Distance to the site's neighbours, change in volume per atom and substitution energy computed for point defects in crystals that contain sulfur

This section treats 9 point defects in crystals that contain sulfur. The table gives their distance to the site's neighbours, change in volume per atom and substitution energy, each computed with PET-OMat-S in UPET.

\begin{tabular}{lrrrrr}
\hline
crystal & crystal structure & defect & mean distance to neighbours (Å) & change in volume (\%) & substitution energy (eV) \\
\hline
La3BePS4 & P-43m & Ag-doped, cell of 36 atoms & 2.4247 & 2.409 & 2.3 \\
Hg2SeS & P3m1 & P-doped, cell of 36 atoms & 2.4769 & -0.752 & 1.1 \\
HgS & wurtzite & In-doped, cell of 36 atoms & 2.5263 & 0.110 & -1.2 \\
GaInS3 & R32 & Cd-doped, cell of 30 atoms & 2.6986 & 0.235 & 0.8 \\
Mg2InAgS4 & I-42m & Bi-doped, cell of 40 atoms & 2.7324 & 2.033 & 3.3 \\
Zn5Te4S & R3m & Sb-doped, cell of 40 atoms & 2.8070 & 1.669 & 1.7 \\
Sc2S3 & C2/m & Br-doped, cell of 30 atoms & 2.8166 & 0.327 & 0.2 \\
In2S3 & R-3c & Te-doped, cell of 40 atoms & 2.8653 & 1.875 & 1.0 \\
Sn2PbSe2S & P3m1 & In-doped, cell of 24 atoms & 3.0478 & -1.042 & 0.3 \\
\hline
\end{tabular}

The change in volume per atom spans a range from -1.042 % for In-doped Sn2PbSe2S to 2.409 % for Ag-doped La3BePS4. The change in volume per atom and the substitution energy largely move together: where the change in volume per atom is larger, the substitution energy is usually higher too. Compare Br-doped Sc2S3 with P-doped Hg2SeS. The change in volume per atom of Br-doped Sc2S3 is larger (0.327 % against -0.752 %), while its substitution energy is lower (0.2 eV against 1.1 eV). The tendency fails again for In-doped HgS and In-doped Sn2PbSe2S. In-doped HgS has the larger change in volume per atom, 0.110 % against -1.042 %, while its substitution energy of -1.2 eV remains lower than the 0.3 eV we find for In-doped Sn2PbSe2S. All defects here carry no charge. Their energies assume that atoms are exchanged with the pure elements.